Calculated Fermi velocity and density of states near the Fermi level of crystals that contain tantalum

The table lists Fermi velocity and density of states near the Fermi level for 9 crystals that contain tantalum, calculated with WC in SIESTA 5.4.2. Prior to these runs, each structure was relaxed with PBE. Unlike the other columns, the mean atomic mass follows from the formula alone.

| crystal | structure | mean atomic mass (u) | mean Fermi velocity (×10⁵ m/s) | DOS within 0.2 eV of the Fermi level (states/eV per atom) |
|---|---|---|---|---|
| TaNbCN | R3m | 75 | 7.658 | 0.3 |
| HfTaC2 | P-6m2 | 96 | 6.097 | 0.3 |
| TiTaC2 | P-6m2 | 63 | 5.831 | 0.3 |
| TaWN2 | Imm2 | 98 | 5.472 | 0.3 |
| TaMoN2 | Imm2 | 76 | 4.915 | 0.4 |
| TiTaCo2 | P4/mmm | 87 | 2.732 | 0.9 |
| TaCrN2 | Imm2 | 65 | 2.645 | 0.6 |
| ScTaCo2 | P4/mmm | 86 | 2.452 | 1.0 |
| TaCo2Cu | P4/mmm | 91 | 1.750 | 0.7 |

Where the density of states near the Fermi level is higher, the Fermi velocity is usually lower. One case against the tendency is TiTaCo2 versus TaCrN2: density of states near the Fermi level 0.9 states/eV per atom against 0.6 states/eV per atom, but Fermi velocity 2.732 ×10⁵ m/s against 2.645 ×10⁵ m/s, so the Fermi velocity of TiTaCo2 is higher. With 7.658 ×10⁵ m/s, TaNbCN tops the table in Fermi velocity. At the bottom is TaCo2Cu, with 1.750 ×10⁵ m/s.